Table of bulk modulus and volume per atom for crystals of space group Cm

The table lists the bulk modulus and volume per atom of 9 crystals of space group Cm, as calculated with MACE-MPA-0 in MACE. Calculations of this kind do not establish that every one of these crystals can be made. Some of them exist only on paper.

| crystal | bulk modulus (GPa) | volume per atom (Å³) |
|---|---|---|
| CuAgGeSe3 | 49 | 24.28 |
| MgZn3Se4 | 53 | 24.64 |
| Al6Sb2As3P | 70 | 24.67 |
| Al8As7P | 86 | 23.02 |
| In2Ni3Sb2 | 88 | 18.40 |
| Ti7NiSi8 | 139 | 14.49 |
| YAl2GaN4 | 149 | 12.77 |
| W2MoSi4Ge2 | 240 | 14.06 |
| Ta3Nb4VC8 | 305 | 11.48 |

At the top of the range in bulk modulus stands Ta3Nb4VC8 with 305 GPa. At the bottom stands CuAgGeSe3 with 49 GPa. Crystals with a larger volume per atom mostly have a lower bulk modulus. One exception is given by Al6Sb2As3P and CuAgGeSe3, with values of volume per atom of 24.67 Å³ and 24.28 Å³ and values of bulk modulus of 70 GPa and 49 GPa. Here the crystal with the larger volume per atom, Al6Sb2As3P, has the higher bulk modulus.